**Crystals that contain lithium: calculated minimum direct gaps**

We calculated the minimum direct gaps of 13 crystals that contain lithium with LDA in GPAW 26.7.0. The results are collected in the table below. All structures had first been relaxed with HSE06. The properties were then calculated with another method. The column with the mean atomic mass was not calculated. It is obtained from the formula of each crystal.

| crystal | mean atomic mass (u) | minimum direct gap (eV) |
|---|---|---|
| Li9BiSb2 (Immm) | 42.91 | 0.732 |
| LiInCd2Se4 (I-42m) | 82.81 | 0.949 |
| Li3VTe4 (P-43m) | 72.77 | 1.087 |
| Li8SnPbO8 (Amm2) | 28.30 | 1.966 |
| Li2InBS4 (I-4) | 33.47 | 2.900 |
| Li8GeSnO8 (Amm2) | 20.83 | 3.280 |
| Li8ZrSnO8 (Amm2) | 21.86 | 3.284 |
| Li8SiSnO8 (Amm2) | 18.35 | 3.387 |
| Li8TiSnO8 (Amm2) | 19.45 | 3.469 |
| LiNbO3 (R3c) | 29.57 | 3.611 |
| LiTaO3 (R3c) | 47.18 | 3.734 |
| Li2CO3 (P6_3/mcm) | 12.31 | 4.140 |
| Li2O (antifluorite) | 9.96 | 5.472 |

Crystals with a higher mean atomic mass mostly have a smaller minimum direct gap. This is a tendency, not a strict rule. LiTaO3 and Li8GeSnO8 do not follow this tendency. LiTaO3 has the higher mean atomic mass (47.18 u against 20.83 u), but its minimum direct gap is larger (3.734 eV against 3.280 eV). The 9 crystals that contain oxygen have a mean minimum direct gap of 3.594 eV. The mean for the other crystals is 1.417 eV.